Computed surface energy and mean nearest-neighbour distance for films that contain silver

The table lists the calculated surface energy and mean nearest-neighbour distance of 15 films that contain silver, obtained with PET-OMAD-S in UPET.

| crystal | crystal structure | film | surface energy (J/m²) | mean nearest-neighbour distance (Å) |
|---|---|---|---|---|
| CoAgO2(11-20) | R-3m | 5.7 Å | 1.534 | 1.89 |
| Cs2InAgF6(110) | Fm-3m | 6.4 Å | 0.287 | 2.27 |
| AgGaS2(110) | I-42d | 8.2 Å | 0.403 | 2.29 |
| AlCu2Ag2(110) | I4mm | 4.2 Å | 1.231 | 2.51 |
| ZnAl4Ag2Pd(010) | Amm2 | 4.5 Å | 1.222 | 2.57 |
| AlAgTe2(11-20) | R-3m | 4.1 Å | 0.185 | 2.63 |
| TaAgW3(010) | Cm | 6.8 Å | 2.636 | 2.67 |
| AgCl(110) | rock salt | 21.2 Å | 0.383 | 2.68 |
| Ag2Pd3Sn(010) | C2/m | 6.2 Å | 1.288 | 2.71 |
| In4CuAg(100) | I422 | 13.5 Å | 0.676 | 2.75 |
| Li2CdAg(100) | F-43m | 11.4 Å | 0.735 | 2.75 |
| Ti2Ag(110) | I4/mmm | 16.1 Å | 1.856 | 2.78 |
| MgAg2(001) | Immm | 8.8 Å | 1.258 | 2.80 |
| InAgSn(11-20) | P3m1 | 5.2 Å | 0.552 | 2.83 |
| MgAg3(100) | I4/mmm | 6.1 Å | 1.139 | 2.84 |

In the table, the highest surface energy belongs to TaAgW3(010) (2.636 J/m²) and the lowest surface energy to AlAgTe2(11-20) (0.185 J/m²). The mean nearest-neighbour distance and the surface energy show no clear relation in this table. The mean nearest-neighbour distance of TaAgW3(010) (2.67 Å) is close to that of AgCl(110) (2.68 Å), whereas their surface energy differs clearly, at 2.636 J/m² and 0.383 J/m².